GPAW 26.7.0 calculations at the PBEsol level provide the c-axis product of resistivity and mean free path and lattice parameter a listed here for 13 crystals of space group P4mm.

<table>
<tr><th>crystal</th><th>c-axis product of resistivity and mean free path (×10⁻¹⁶ Ω m²)</th><th>a (Å)</th></tr>
<tr><td>NbWSi3Ge</td><td>63.7</td><td>3.249</td></tr>
<tr><td>TaAlCoRu</td><td>48.9</td><td>3.071</td></tr>
<tr><td>WMoSi2Ge2</td><td>37.2</td><td>3.252</td></tr>
<tr><td>TiAlCoRh</td><td>37.2</td><td>3.008</td></tr>
<tr><td>NbAlCuAg</td><td>23.0</td><td>2.849</td></tr>
<tr><td>TiWSi2Ge2</td><td>20.0</td><td>3.246</td></tr>
<tr><td>TiAlCoCu</td><td>15.6</td><td>2.809</td></tr>
<tr><td>Cu2PtRh</td><td>11.3</td><td>2.696</td></tr>
<tr><td>Cu2AgPt</td><td>11.0</td><td>2.792</td></tr>
<tr><td>TiAlCuAg</td><td>10.8</td><td>2.820</td></tr>
<tr><td>IrRuSiGe</td><td>9.9</td><td>2.902</td></tr>
<tr><td>AlCu2Ag</td><td>8.6</td><td>2.988</td></tr>
<tr><td>PtRhRu2</td><td>6.7</td><td>2.684</td></tr>
</table>

C-axis product of resistivity and mean free path ranges from 6.7 ×10⁻¹⁶ Ω m² for PtRhRu2 to 63.7 ×10⁻¹⁶ Ω m² for NbWSi3Ge. In most cases, the crystals whose c-axis product of resistivity and mean free path is larger also have a larger lattice parameter a. TiAlCoCu and AlCu2Ag go against this tendency. The c-axis product of resistivity and mean free path of TiAlCoCu is larger (15.6 ×10⁻¹⁶ Ω m² against 8.6 ×10⁻¹⁶ Ω m²), but its lattice parameter a is smaller (2.809 Å against 2.988 Å). Another such case involves Cu2PtRh and IrRuSiGe. Although the c-axis product of resistivity and mean free path of Cu2PtRh (11.3 ×10⁻¹⁶ Ω m²) is larger than that of IrRuSiGe (9.9 ×10⁻¹⁶ Ω m²), the lattice parameter a of Cu2PtRh is smaller, at 2.696 Å compared with 2.902 Å.